Films with (10-11) faces and their mean nearest-neighbour distance and surface energy

Below you'll find 11 films with (10-11) faces with their mean nearest-neighbour distance and surface energy. These are calculated values. The method was MACE-MPA-0, run in MACE.

| crystal | crystal structure | film | mean nearest-neighbour distance (Å) | surface energy (J/m²) |
|---|---|---|---|---|
| Al2O3(10-11) | R-3c | 3.9 Å | 1.74 | 1.832 |
| Rb2CO3(10-11) | P6_3/mcm | 4.1 Å | 1.81 | 0.143 |
| SrTa2O6(10-11) | P-31m | 10.4 Å | 1.98 | 0.679 |
| NaNbO3(10-11) | R-3 | 13.4 Å | 1.99 | 0.606 |
| Ag2O(10-11) | CdI2 type | 12.1 Å | 2.32 | 0.576 |
| Co2Ni2Cu(10-11) | R-3m | 4.2 Å | 2.37 | 2.281 |
| FeNi2Pt2(10-11) | R-3m | 9.1 Å | 2.50 | 2.147 |
| NiPd(10-11) | R-3m | 9.3 Å | 2.50 | 1.605 |
| In2S3(10-11) | R-3c | 8.2 Å | 2.50 | −0.001 |
| Cu3Ge(10-11) | P6_3/mmc | 12.2 Å | 2.54 | 1.126 |
| GeSb2Te4(10-11) | R-3m | 11.2 Å | 2.88 | 0.162 |

Knowing the surface energy of a crystal here tells you little about its mean nearest-neighbour distance. GeSb2Te4(10-11) comes out with the largest mean nearest-neighbour distance, 2.88 Å. At the other end is Al2O3(10-11), with 1.74 Å.